Results for crystals that contain sodium: band gap and volume per atom

Listed here are the band gap and volume per atom of 11 crystals that contain sodium, as obtained from PBEsol calculations run in VASP 6.6.1.

```json
[
  {"crystal": "Na2V3TeS6", "structure": "P-62m", "band gap (eV)": 0.0, "volume per atom (Å³)": 18.217},
  {"crystal": "Na3SbTe4", "structure": "Pm-3m", "band gap (eV)": 0.0, "volume per atom (Å³)": 29.568},
  {"crystal": "Na4Mg2SeS3", "structure": "Amm2", "band gap (eV)": 2.4, "volume per atom (Å³)": 25.364},
  {"crystal": "NaO2", "structure": "Pnnm", "band gap (eV)": 0.0, "volume per atom (Å³)": 12.296},
  {"crystal": "Na6AsN", "structure": "P-6m2", "band gap (eV)": 0.0, "volume per atom (Å³)": 20.839},
  {"crystal": "K3NaIn4Te8", "structure": "P422", "band gap (eV)": 0.8, "volume per atom (Å³)": 32.479},
  {"crystal": "KNaGa2O4", "structure": "C2/m", "band gap (eV)": 3.0, "volume per atom (Å³)": 11.354},
  {"crystal": "NaAlF4", "structure": "Cmcm", "band gap (eV)": 6.7, "volume per atom (Å³)": 11.993},
  {"crystal": "NaZnH3", "structure": "cubic perovskite", "band gap (eV)": 0.0, "volume per atom (Å³)": 9.616},
  {"crystal": "CsRbNaScF6", "structure": "F-43m", "band gap (eV)": 7.1, "volume per atom (Å³)": 16.413},
  {"crystal": "KNaAlIn", "structure": "F-43m", "band gap (eV)": 0.0, "volume per atom (Å³)": 25.465}
]
```

No crystal in the table exceeds the volume per atom of K3NaIn4Te8, which is 32.479 Å³, and none falls below that of NaZnH3, which is 9.616 Å³. Knowing the band gap of a crystal in this table tells little about its volume per atom. The mean volume per atom is 26.755 Å³ for the 3 crystals that contain tellurium and 16.668 Å³ for all others.